The table lists minimum direct gap and mean nearest-neighbour distance for 8 crystals that contain lanthanum, calculated with LDA in CP2K.

```
crystal	structure	minimum direct gap (eV)	mean nearest-neighbour distance (Å)
LaYAl2O6	R32	4.58	1.9663
LaAlO3	I4/mcm	3.41	2.0097
CaLa2TiO6	P2_1/c	3.39	2.0642
LaBiO3	R3c	3.23	2.2810
LaScO3	cubic perovskite	2.59	2.1629
LaAl2BiO6	R32	2.56	1.9965
KLaS2	R-3m	2.50	2.9442
La2Sc2InN5	C2/m	0.78	2.2946
```

The largest minimum direct gap belongs to LaYAl2O6, at 4.58 eV. The smallest minimum direct gap belongs to La2Sc2InN5, at 0.78 eV. Crystals with a larger minimum direct gap mostly have a smaller mean nearest-neighbour distance. CaLa2TiO6 is an exception: its minimum direct gap is larger than that of LaAl2BiO6 (3.39 eV against 2.56 eV), yet its mean nearest-neighbour distance is larger (2.0642 Å against 1.9965 Å).